For 11 crystals that contain yttrium, the table gives the densities of states near the Fermi level as LDA calculations in Quantum ESPRESSO yield them. The structures we use had previously been relaxed with a different method, PBE. We derive the mean atomic mass from the formula rather than from the calculations. Calculations of this kind do not show whether all of these crystals can be made, and some of them exist only on paper.

| crystal | DOS within 0.2 eV of the Fermi level (states/eV per atom) | mean atomic mass (u) |
|---|---|---|
| YTi3N4 (Pm-3m) | 0.429 | 36.1 |
| YTiO3 (P3m1) | 0.547 | 37.0 |
| YFeO3 (R3c) | 0.644 | 38.5 |
| YCo3B2 (P6/mmm) | 0.546 | 47.9 |
| YCoCuP2 (I-4m2) | 0.339 | 54.7 |
| Y2Ni3PCl (R3m) | 0.510 | 60.0 |
| Y2Ni3AsCl (R3m) | 0.597 | 66.3 |
| Y2Ni3SbCl (R3m) | 0.689 | 73.0 |
| KYGa2Sb2 (Pmm2) | 0.366 | 85.2 |
| Y2GaIn2As (Amm2) | 0.373 | 92.0 |
| Y2ZnPt (P4/mmm) | 0.600 | 109.6 |

In this set, the density of states near the Fermi level does not follow the mean atomic mass in any recognizable way.